## Calculated outward shift of the neighbours and maximum shift of a host atom for point defects in crystals that contain magnesium

This update covers 10 point defects in crystals that contain magnesium, with the outward shift of the neighbours and maximum shift of a host atom of each calculated with MEAM in LAMMPS.

| crystal | crystal structure | defect | mean outward shift of neighbours (Å) | max. shift of a host atom (Å) |
|---|---|---|---|---|
| YMg2 | P6_3/mmc | Y-on-Mg antisite (site 2 of 2), cell of 36 atoms | 0.06 | 0.068 |
| Mg7Al | P-6m2 | Al vacancy, cell of 47 atoms | 0.03 | 0.044 |
| LiMg7 | P-6m2 | Mg-on-Li antisite, +0.5% biaxial strain in the (0001) plane, cell of 48 atoms | 0.02 | 0.018 |
| Li11Mg | P-6m2 | Mg vacancy, cell of 47 atoms | 0.01 | 0.029 |
| Li2Mg | Cmcm | Li-on-Mg antisite, cell of 36 atoms | 0.00 | 0.083 |
| MgAl2 | cubic Laves | Al-on-Mg antisite, cell of 48 atoms | -0.01 | 0.051 |
| CaMg2 | P6_3/mmc | Mg vacancy (12-fold site), cell of 35 atoms | -0.02 | 0.108 |
| Li3Mg2 | C2/m | Li vacancy (next to 10 Li and 4 Mg), cell of 34 atoms | -0.03 | 0.241 |
| Y2Mg | R32 | Mg-on-Y antisite (next to 6 Mg and 6 Y), cell of 24 atoms | -0.05 | 0.114 |
| Li7Mg | P-6m2 | Li vacancy (site 3 of 3), cell of 47 atoms | -0.06 | 0.241 |

Where the outward shift of the neighbours is larger, the maximum shift of a host atom is usually smaller. The Y-on-Mg antisite in YMg2 and the Mg vacancy in Li11Mg go against this. The outward shift of the neighbours of the Y-on-Mg antisite in YMg2 is larger (0.06 Å versus 0.01 Å), but its maximum shift of a host atom, 0.068 Å, is larger than the 0.029 Å of the Mg vacancy in Li11Mg.